Band gap, formation energy and volume per atom: calculated values for crystals of space group Cm

The table lists the band gap, formation energy and volume per atom of 6 crystals of space group Cm, calculated with PBE+D3(BJ) in the unnamed plane-wave code.

```
crystal       band gap (eV)  formation energy (eV/atom)  volume per atom (Å³)
VWMo2S3O5             0.000                     −1.5309                13.783
W4MoS10               0.869                     −0.9723                17.355
NbReSe2S2             0.461                     −0.8511                18.749
Re4Te3Se2S3           0.000                     −0.1882                19.949
Al3GaTeSe3            1.036                     −0.5465                25.966
Al2GaInTeSe3          1.013                     −0.5179                27.101
```

Sorted by formation energy, the crystals fall roughly into the same order by volume per atom. A higher formation energy usually comes with a larger volume per atom. Compare Re4Te3Se2S3 (formation energy −0.1882 eV/atom, volume per atom 19.949 Å³) with Al3GaTeSe3 (formation energy −0.5465 eV/atom, volume per atom 25.966 Å³). The formation energy is higher for Re4Te3Se2S3, but the volume per atom is smaller, contrary to the tendency. No crystal in the table exceeds the volume per atom of Al2GaInTeSe3, which is 27.101 Å³, and none falls below that of VWMo2S3O5, which is 13.783 Å³. Averaged over the 3 crystals that contain tellurium, the volume per atom is 24.339 Å³, compared with 16.629 Å³ for the rest. PBE+D3(BJ) usually underestimates band gaps compared with measurement.